## Distance to the site's neighbours and change in volume per atom of point defects in crystals that contain tellurium

Here we have 13 point defects in crystals that contain tellurium, and for each one the table lists the distance to the site's neighbours and change in volume per atom, all calculated with r2SCAN+rVV10 in VASP 6.6.1.

```
crystal     crystal structure                                                                defect  mean distance to neighbours (Å)  change in volume (%)
Sb2Te2Se                   Cm                                                              12.5% Si                           2.8628                  -2.6
Mo2TeSe3                 Imm2                                                                25% Bi                           2.8326                   9.4
IrTe2                    C2/m                    25% Al, +0.75% biaxial strain in the (11-20) plane                           2.7661                   1.8
AlAgSb2Te5               P3m1                                            Sn-doped, cell of 36 atoms                           3.0446                   1.5
GeSnTeSe               Pmn2_1                       12.5% Bi, −3% biaxial strain in the (010) plane                           2.9306                  -0.7
HfTe2               CdI2 type                                            Sb-doped, cell of 27 atoms                           2.9960                   1.3
IrTe6I3                  R-3c                                            Ru-doped, cell of 40 atoms                           2.6657                  -0.5
Sb2Te3                   Immm                                                              16.7% Bi                           3.1760                   1.7
GeBi2Te4                 R-3m                                                                25% Hg                           3.2139                  -2.1
NbMoTe2Se2              P-6m2                                            Bi-doped, cell of 24 atoms                           2.9012                  -0.2
Sb2Te2S                   R3m                      25% Bi, +1.2% biaxial strain in the (0001) plane                           3.1712                  -0.3
Cd3TeSeS                 P3m1  Bi-doped, −1.5% biaxial strain in the (0001) plane, cell of 24 atoms                           2.8207                   1.0
GeSb2Te3Se                 Pm                                             P-doped, cell of 28 atoms                           2.4826                  -2.4
```

Of all the crystals here, GeBi2Te4 with 25% Hg gives the largest distance to the site's neighbours, 3.2139 Å, and P-doped GeSb2Te3Se the smallest distance to the site's neighbours, 2.4826 Å. As for distance to the site's neighbours and change in volume per atom, I can't see a clear link between them in these numbers.

Similar distance to the site's neighbours doesn't mean similar change in volume per atom, as Mo2TeSe3 with 25% Bi (2.8326 Å) and Bi-doped Cd3TeSeS (2.8207 Å) show with a change in volume per atom of 9.4 % and 1.0 % respectively. The 6 crystals that contain selenium have a mean distance to the site's neighbours of 2.8051 Å, and the rest a mean of 3.0048 Å.